## Hydrogen interstitials compared by density of states near the Fermi level and defect formation energy

The following table collects calculated density of states near the Fermi level and defect formation energy for 9 hydrogen interstitials. We obtain them with r2SCAN in VASP.

| crystal | crystal structure | defect | DOS within 0.4 eV of the Fermi level (states/eV per atom) | defect formation energy (eV) |
|---|---|---|---|---|
| Ru | fcc | H interstitial, cell of 28 atoms | 0.952 | 0.2 |
| TiAl2 | Pmmn | H interstitial, cell of 25 atoms | 0.617 | −0.6 |
| Os | hcp | H interstitial, cell of 37 atoms | 0.545 | 0.9 |
| Ti2N | P4_2/mnm | H interstitial, cell of 25 atoms | 0.445 | −0.5 |
| TiW2B6 | R-3m | H interstitial, cell of 37 atoms | 0.352 | 2.5 |
| TiTa3Si8 | C222 | H interstitial, cell of 25 atoms | 0.273 | 1.1 |
| MgHfB4 | Pmmm | H interstitial, cell of 25 atoms | 0.177 | 1.1 |
| Si2GeC | P3m1 | H interstitial, cell of 33 atoms | 0.128 | 1.0 |
| W3MoSi8 | C2/m | H interstitial, cell of 37 atoms | 0.110 | 1.6 |

In most cases, a crystal with a higher density of states near the Fermi level shows a lower defect formation energy. The H interstitial in TiW2B6 runs against this tendency: its density of states near the Fermi level is higher than that of the H interstitial in Si2GeC (0.352 states/eV per atom against 0.128 states/eV per atom), yet its defect formation energy is higher (2.5 eV against 1.0 eV). Of all entries, the H interstitial in TiW2B6 has the highest defect formation energy, at 2.5 eV, and the H interstitial in TiAl2 the lowest defect formation energy, at −0.6 eV.